**On the bulk moduli of crystals that contain chromium**

For 6 crystals that contain chromium, the bulk moduli were calculated with r2SCAN in the unnamed plane-wave code, and the results are collected in the following table. The column of mean atomic masses is derived from the formulae and does not depend on the calculations.

```
crystal,structure,bulk modulus (GPa),mean atomic mass (u)
CrGe,P2_13,132,62
HgCr2O4,spinel,181,53
Cr2GaC,P6_3/mmc,204,46
AlCr2C,P6_3/mmc,204,36
CrN,Pmmn,267,33
CrIr3,Pm-3m,315,157
```

The mean atomic mass and the bulk modulus do not appear to be related in any clear way for the crystals listed here. The bulk modulus ranges from 132 GPa for CrGe to 315 GPa for CrIr3.